## Crystals that contain tin and their Fermi velocity and density of states near the Fermi level

The table below lists the Fermi velocity and density of states near the Fermi level of 17 crystals that contain tin, calculated with PBE in GPAW 26.7.0. You can get the mean atomic mass from the formula alone, without any calculation of the crystal.

```
crystal	mean atomic mass (u)	mean Fermi velocity (×10⁵ m/s)	DOS within 0.2 eV of the Fermi level (states/eV per atom)
TiVSnC (P3m1)	57.38	1.9	0.88
NiSnAs2 (R3m)	81.81	5.1	0.63
MnZnNiSn (P4mm)	74.43	4.0	0.60
Mn2FeSn (Heusler)	71.11	3.7	0.55
InNiAuSn (P3m1)	122.30	7.3	0.53
AlSn (C2/m)	72.85	9.7	0.53
SnSe (CsCl type)	98.84	6.8	0.49
ZnSnSe2 (P4/mmm)	85.51	5.6	0.48
MnInNiSn (F-43m)	86.79	4.6	0.47
GeSn2C (Pmm2)	80.52	6.2	0.43
LiPd2Sn (Heusler)	84.62	8.5	0.41
NiCuSn2 (P-3m1)	89.91	8.4	0.41
AgSn (CsCl type)	113.29	11.6	0.37
MgAuSn (half-Heusler)	113.33	9.8	0.35
GeSnPb2 (R3m)	151.44	6.1	0.26
SiSnPbC (Pmm2)	91.50	8.7	0.26
MgSnBi2 (R3m)	140.24	4.0	0.20
```

In most cases a crystal with a higher density of states near the Fermi level than another has a lower mean atomic mass. An exception is InNiAuSn: its density of states near the Fermi level is higher than that of LiPd2Sn (0.53 states/eV per atom against 0.41 states/eV per atom), yet its mean atomic mass is higher (122.30 u against 84.62 u). Among these crystals, MgSnBi2 has the lowest density of states near the Fermi level (0.20 states/eV per atom) and TiVSnC the highest (0.88 states/eV per atom).